Films that contain cadmium: ionisation energy and minimum direct gap

The table below gives the ionisation energy and minimum direct gap of 16 films that contain cadmium. All values were obtained from PBE calculations carried out in SIESTA 5.4.2.

| crystal | crystal structure | film | ionisation energy (eV) | minimum direct gap (eV) |
|---|---|---|---|---|
| Zn3Cd2Te2S3(11-20) | R3m | 8.4 Å | 5.38 | 1.7 |
| Cd4HgTe5(100) | Imm2 | 4.7 Å | 5.29 | 2.0 |
| ZnCdSeS(11-20) | P3m1 | 6.1 Å | 5.96 | 2.2 |
| SrCd2P2(0001) | – | 15 Å, Cd at the surface | 3.95 | 0.8 |
| Mg4CdS5(11-20) | R3m | 4.1 Å | 6.37 | 3.4 |
| MgZn3CdHgO6(10-10) | – | 10 Å, Hg at the surface | 5.50 | 1.3 |
| ZnCd2Se2S(010) | Cm | 6.3 Å | 5.80 | 1.9 |
| MgZn2CdS4(11-20) | P3m1 | 6.0 Å | 6.10 | 2.7 |
| SrCdPbP2(0001) | – | 15 Å, Pb at the surface | 3.25 | 0.4 |
| Cd5SeS4(11-20) | R3m | 4.2 Å | 5.99 | 2.3 |
| Cd4Se3S(010) | Cm | 10.8 Å | 5.87 | 1.6 |
| CdS(11-20) | wurtzite | 8.2 Å | 6.06 | 2.0 |
| Cd7Te2S5(110) | – | 15 Å, Te at the surface | 4.99 | 0.9 |
| Mg3CdO4(010) | Cm | 8.4 Å | 5.39 | 2.0 |
| Mg2Cd3Te4Se(010) | Cm | 6.9 Å | 5.49 | 2.0 |
| SrMgCdP2(0001) | – | 15 Å, Mg at the surface | 3.51 | 1.2 |

In general, the minimum direct gap tends to be larger where the ionisation energy is higher. This tendency is not without exceptions. Cd4Se3S(010) has a higher ionisation energy than Cd4HgTe5(100) (5.87 eV against 5.29 eV), yet its minimum direct gap is smaller (1.6 eV against 2.0 eV). The highest ionisation energy in the table is that of Mg4CdS5(11-20) (6.37 eV), and the lowest is that of SrCdPbP2(0001) (3.25 eV).